We ran SevenNet-0 calculations in SevenNet 0.13.0 for 6 crystals of three elements, and the table shows the resulting Young's modulus, maximum zone-centre phonon frequency without LO shift and density. No calculation was needed for the mean atomic mass, because it is set by the formula of each crystal.

\begin{tabular}{lrrrrr}
\hline
crystal & structure & Young's modulus (GPa) & max. phonon at Γ, no LO shift (cm⁻¹) & density (g/cm³) & mean atomic mass (u) \\
\hline
B2PN & I-42d & 211.3 & 904 & 3.288 & 16.65 \\
ZrGeO4 & P2\_12\_12 & 185.3 & 727 & 5.615 & 37.98 \\
TiMoC & P3m1 & 237.7 & 580 & 6.721 & 51.94 \\
AlIn5P6 & Pm & 74.0 & 367 & 4.283 & 65.58 \\
Cd2SnSe3 & P-3m1 & 58.2 & 169 & 6.399 & 96.74 \\
CsCdI3 & cubic perovskite & 22.2 & 80 & 4.716 & 125.20 \\
\hline
\end{tabular}

The Young's modulus spans from 22.2 GPa for CsCdI3 up to 237.7 GPa for TiMoC. There is a general trend in the table for the Young's modulus to be higher where the maximum zone-centre phonon frequency without LO shift is higher. One exception is B2PN. Its maximum zone-centre phonon frequency without LO shift is higher than that of TiMoC (904 cm⁻¹ against 580 cm⁻¹), yet its Young's modulus is lower (211.3 GPa against 237.7 GPa).